# Table of computed minimum direct gaps for crystals that contain oxygen

For 19 crystals that contain oxygen, the minimum direct gaps given here were obtained from calculations with LAK, performed in VASP. The crystal structures used in these calculations had previously been relaxed with PBEsol. Unlike the other quantities, the mean atomic mass is determined by the formula alone and was not calculated.

```
crystal,structure,minimum direct gap (eV),mean atomic mass (u)
AlPO4,P3_121,6.3,20
ZrHfO4,P-4m2,5.1,56
ZrSiO4,P2,5.1,31
SrHfO3,cubic perovskite,4.9,63
Zr3HfO8,P-4m2,4.8,48
Sr2HfO4,I4/mmm,4.7,60
HfGeO4,P2_1/m,4.6,53
HfO2,fluorite,4.6,70
Mg3ZnO4,Pmmm,4.5,25
LaAlO3,cubic perovskite,4.3,43
Ca2ZrHfO6,Fm-3m,4.3,45
Sc2O3,R3m,4.2,28
SiGeO4,I4_1md,4.2,27
MgAlGaO4,R3m,3.9,26
SrHf2PbO6,Fm-3m,3.9,75
La2Ti2O7,Fd-3m,3.5,44
NaTi2BiO6,R3,3.3,42
TiSnPb2O6,Amm2,2.9,68
Ba2LaVO6,I4/m,2.1,56
```

The values of the minimum direct gap span the interval between 2.1 eV, found for Ba2LaVO6, and 6.3 eV, found for AlPO4. In the present set, the mean atomic mass offers no clear indication of the minimum direct gap. Among the crystals in the table, 3 contain titanium. Their mean minimum direct gap is 3.2 eV, compared with 4.5 eV for the remainder.